Calculated minimum optical phonon frequency and mean nearest-neighbour distance of crystals of two elements

The minimum optical phonon frequency and mean nearest-neighbour distance given here for 11 crystals of two elements come from r2SCAN+D3(BJ) calculations in the unnamed code.

| crystal | structure | min. optical phonon at Γ (cm⁻¹) | mean nearest-neighbour distance (Å) |
|---|---|---|---|
| SO2 | Aea2 | 66.98 | 1.4426 |
| V2O5 | P2_1/m | 97.56 | 1.6883 |
| GeO2 | Pbcn | 201.25 | 1.8616 |
| GeSe2 | I-42d | 60.46 | 2.3661 |
| La2O3 | Ia-3 | 74.68 | 2.4135 |
| AuBr | I4_1/amd | 15.37 | 2.4226 |
| BiS2 | C2/m | 26.73 | 2.4344 |
| PtSe2 | CdI2 type | 176.83 | 2.5131 |
| WSe2 | P6_3mc | 10.86 | 2.5285 |
| CdS | P6_3mc | 24.81 | 2.5320 |
| In2Te3 | R-3m | −40.86 | 2.9312 |

Of these crystals, GeO2 has the highest minimum optical phonon frequency, at 201.25 cm⁻¹, and In2Te3 the lowest minimum optical phonon frequency, at −40.86 cm⁻¹. As a rule, the mean nearest-neighbour distance is smaller where the minimum optical phonon frequency is higher. PtSe2 is an exception: its minimum optical phonon frequency is higher than that of GeSe2 (176.83 cm⁻¹ against 60.46 cm⁻¹), yet its mean nearest-neighbour distance is larger (2.5131 Å against 2.3661 Å). GeO2 is also an exception: its minimum optical phonon frequency is higher than that of SO2 (201.25 cm⁻¹ against 66.98 cm⁻¹), yet its mean nearest-neighbour distance, 1.8616 Å, is larger than the 1.4426 Å of SO2. Of the crystals, 4 contain oxygen. Their mean minimum optical phonon frequency is 110.12 cm⁻¹, against 39.17 cm⁻¹ for the rest. Phonon frequencies listed as negative are imaginary. A structure with such a mode is not stable in the form given.